With PET-OMat-S in UPET, the elastic constant C13 and elastic constant C33 were calculated for 10 crystals that contain aluminium. The results are listed in the table.

| crystal | structure | C13 (GPa) | C33 (GPa) |
|---|---|---|---|
| Al4GaInN6 | P3m1 | 82 | 354.61 |
| TiAl2Ni3 | P-3m1 | 95 | 283.59 |
| AlNiCu3 | R3m | 96 | 250.56 |
| Al3Mo | I4/mmm | 84 | 245.54 |
| Mn6AlNiC2 | P4/mmm | 33 | 233.88 |
| Zr4AlInC2 | P-6m2 | 52 | 222.11 |
| TaAl6W | P-6m2 | 79 | 219.68 |
| Mn2Al3Co | P4/mmm | 112 | 174.53 |
| Al2TeN | R-3m | 59 | 164.85 |
| Al4CoNiCu2 | P4/mmm | 121 | 161.59 |

A clear link between elastic constant C33 and elastic constant C13 is not seen here. The elastic constant C13 ranges from 33 GPa for Mn6AlNiC2 to 121 GPa for Al4CoNiCu2.